**Survey of magnesium-doped crystals that contain oxygen with respect to substitution energy and change in volume per atom**

The following table contains 15 magnesium-doped crystals that contain oxygen. For each, the substitution energy and change in volume per atom were computed with r2SCAN in the unnamed code.

| crystal | crystal structure | defect | substitution energy (eV) | change in volume (%) |
|---|---|---|---|---|
| Li6BrClO2 | P4/mmm | Mg-doped, cell of 30 atoms | 2.5 | 4.804 |
| LiO | P6_3/mmc | Mg-doped, cell of 32 atoms | 0.1 | 2.685 |
| TiO2 | I4_1/amd | Mg-doped, cell of 30 atoms | 6.7 | 0.949 |
| LiGeBO4 | I-4 | Mg-doped, −1.2% biaxial strain in the (001) plane, cell of 56 atoms | 2.1 | 0.927 |
| Na2O | antifluorite | Mg-doped, cell of 48 atoms | −0.3 | 0.739 |
| PbTiO3 | P4mm | Mg-doped, cell of 40 atoms | 5.6 | 0.452 |
| ScB3O6 | C2 | Mg-doped, cell of 40 atoms | 4.9 | 0.359 |
| ZnCdO2 | P-4m2 | Mg-doped, cell of 32 atoms | −2.5 | 0.029 |
| InGaZnO4 | R3m | Mg-doped, cell of 49 atoms | −2.6 | −0.030 |
| Zn2In2CdO6 | R3m | Mg-doped, cell of 44 atoms | −2.6 | −0.062 |
| LaLuY2O6 | P3m1 | Mg-doped, cell of 40 atoms | 5.2 | −0.265 |
| ZrO2 | P2_1/c | Mg-doped, cell of 24 atoms | 7.9 | −0.783 |
| BaTiO3 | R3m | Mg-doped, cell of 45 atoms | 2.8 | −0.961 |
| AlGaBi2O6 | R3 | Mg-doped, cell of 40 atoms | −1.3 | −2.502 |
| CaWO4 | I4_1/a | Mg-doped, cell of 24 atoms | 2.3 | −4.111 |

The 3 crystals that contain zinc have a mean substitution energy of −2.6 eV, compared with 3.2 eV for the remaining ones. In this table, the substitution energy shows no clear dependence on the change in volume per atom.

Defect energies are stated for neutral defects, with atoms exchanged with the pure elements.